## Formation energy and volume per atom of crystals of space group P3m1

The formation energy and volume per atom shown here were obtained from PBE calculations in GPAW 26.7.0 for 10 crystals of space group P3m1. The mean atomic mass was not calculated in the runs. It was worked out from the chemical formula.

| crystal | formation energy (eV/atom) | mean atomic mass (u) | volume per atom (Å³) |
|---|---|---|---|
| AlInP2 | -0.4138 | 50.9 | 23.49 |
| Al3As2N | -0.3845 | 40.8 | 18.89 |
| Si5GeC6 | -0.1306 | 23.8 | 10.85 |
| HfMoSi | -0.0926 | 100.8 | 17.97 |
| ZrSi3C4 | -0.0825 | 27.9 | 11.92 |
| Si5SnC6 | 0.0179 | 27.6 | 11.46 |
| InCuAg | 0.0798 | 95.4 | 17.67 |
| SiGe2Sn | 0.0872 | 73.0 | 25.87 |
| Si3GeC2 | 0.2238 | 30.2 | 13.20 |
| GeSnPbC | 0.7258 | 102.6 | 23.14 |

- Of all the crystals in the table, SiGe2Sn had the largest volume per atom (25.87 Å³), and Si5GeC6 had the smallest volume per atom (10.85 Å³).
- I found that a larger volume per atom usually went together with a higher mean atomic mass.
- This did not hold for AlInP2 and HfMoSi. The volume per atom of AlInP2 was larger, 23.49 Å³ against 17.97 Å³, yet its mean atomic mass was lower, 50.9 u against 100.8 u.
- A second departure from the tendency appeared for Al3As2N against InCuAg. The larger volume per atom belonged to Al3As2N (18.89 Å³, compared with 17.67 Å³ for InCuAg), but the mean atomic mass we calculated for Al3As2N (40.8 u) is lower than that for InCuAg (95.4 u).
- With a volume per atom of 23.49 Å³, AlInP2 was almost level with GeSnPbC, which had 23.14 Å³. The mean atomic mass of the two, however, was 50.9 u and 102.6 u, a clear difference.
- The mean volume per atom was 14.11 Å³ for the 5 crystals that contain carbon and 20.78 Å³ for the remaining ones.

With PBE, volumes tend to be slightly too large and densities slightly too low.